Crystals that contain barium: calculated volume per atom, minimum direct gap and formation energy

The table below lists 8 crystals that contain barium together with their volume per atom, minimum direct gap and formation energy, all of which were calculated with r2SCAN+D3(BJ) in the unnamed plane-wave code. These calculations cannot tell us whether each of the crystals can be made, and some of them have so far existed only on paper.

| crystal | structure | volume per atom (Å³) | minimum direct gap (eV) | formation energy (eV/atom) |
|---|---|---|---|---|
| BaLuIO2 | Cmcm | 24.408 | 3.3 | −3.0806 |
| BaInIO2 | Cmcm | 25.433 | 2.9 | −2.1363 |
| Ba2HfO4 | I4/mmm | 16.569 | 4.0 | −3.4731 |
| BaBiClO2 | Cmcm | 21.629 | 3.8 | −2.2905 |
| BaTiS4 | C2/c | 27.382 | 1.7 | −1.6027 |
| BaScIO2 | Cmcm | 24.009 | 3.5 | −3.0794 |
| BaPIO2 | Cmcm | 22.622 | 2.2 | −2.0698 |
| BaCaZr2O6 | Cmmm | 14.025 | 3.9 | −3.5648 |

- The table suggests that the minimum direct gap runs against the formation energy, so that a higher formation energy generally goes along with a smaller minimum direct gap.
- BaBiClO2 and BaLuIO2 run against this tendency. BaBiClO2 has the higher formation energy (−2.2905 eV/atom against −3.0806 eV/atom), while its minimum direct gap of 3.8 eV is larger than the 3.3 eV of BaLuIO2.
- The two ends of the table in minimum direct gap are Ba2HfO4, with 4.0 eV, and BaTiS4, with 1.7 eV, the former having the largest minimum direct gap and the latter the smallest minimum direct gap.